# Crystals of three elements and their effective electron mass, Poisson's ratio and Young's modulus

For 9 crystals of three elements I have computed the effective electron mass, Poisson's ratio and Young's modulus with PBEsol, using the unnamed code. The results are collected in the table below.

```
crystal           electron mass (mₑ)  Poisson's ratio  Young's modulus (GPa)
RuOsP4 (P2_1/c)                 0.73            0.211                    377
BSbO4 (I4_1/amd)                0.27            0.263                    313
Y2Mn2O7 (Fd-3m)                 0.86            0.270                    291
ZrHf3O8 (P2/m)                  0.86            0.300                    262
BaCaO4 (P2_1/c)                 0.84            0.309                     93
Ti3Pb2O8 (C2/m)                 1.28            0.313                    106
SnSiO4 (Pnc2)                   0.27            0.322                    229
MgCdO2 (P-4m2)                  0.21            0.382                     79
Cu3AgBr4 (P-43m)                0.11            0.418                     24
```

A higher Poisson's ratio goes, in most cases, with a lower Young's modulus. Consider SnSiO4 and BaCaO4. The Poisson's ratio is 0.322 for SnSiO4 and 0.309 for BaCaO4, so SnSiO4 has the higher Poisson's ratio. Its Young's modulus, however, is higher: 229 GPa, as against 93 GPa. No crystal in the table exceeds RuOsP4 in Young's modulus (377 GPa), and none falls below Cu3AgBr4 (24 GPa).